**Crystals that contain tin compared by density and maximum zone-centre phonon frequency without LO shift**

Calculations with PBE+D3(BJ) in VASP 6.6.1 supplied the density and maximum zone-centre phonon frequency without LO shift for the 12 crystals that contain tin listed here. Mean atomic masses follow from the chemical formulas and are therefore not computed quantities.

```
crystal            density (g/cm³)  mean atomic mass (u)  max. phonon at Γ, no LO shift (cm⁻¹)
ZnAl2SnO6 (P-3m1)            4.899                    33                                 851.4
TiSnN2Cl2 (Pmm2)             4.073                    44                                 785.3
ZnSnO2 (Imma)                5.337                    54                                 540.6
MgSn3O4 (P4mm)               5.372                    56                                 628.1
ZnSn3O4 (P4mm)               5.863                    61                                 543.7
HfSn2S6 (P-3m1)              5.056                    68                                 358.1
ZrSnSe2S2 (Pm)               4.973                    72                                 318.4
CdSnS2 (Cm)                  5.563                    74                                 275.7
TaSnSe4 (P-6m2)              7.484                   103                                 233.1
SnPbAsP (R3m)                5.541                   108                                 359.1
HgSnSe2 (Cm)                 7.533                   119                                 207.1
AuSn3 (Fm-3m)                9.592                   138                                 100.1
```

The maximum zone-centre phonon frequency without LO shift ranges from 100.1 cm⁻¹ for AuSn3 to 851.4 cm⁻¹ for ZnAl2SnO6. A higher maximum zone-centre phonon frequency without LO shift usually goes along with a lower mean atomic mass, although the pattern is not strict.

One departure from the rule concerns SnPbAsP and ZrSnSe2S2. Although SnPbAsP has the higher maximum zone-centre phonon frequency without LO shift (359.1 cm⁻¹, compared with 318.4 cm⁻¹), its mean atomic mass of 108 u is higher than the 72 u of ZrSnSe2S2. Those 4 crystals that contain oxygen average 641.0 cm⁻¹ in maximum zone-centre phonon frequency without LO shift, while the remaining ones average 329.6 cm⁻¹.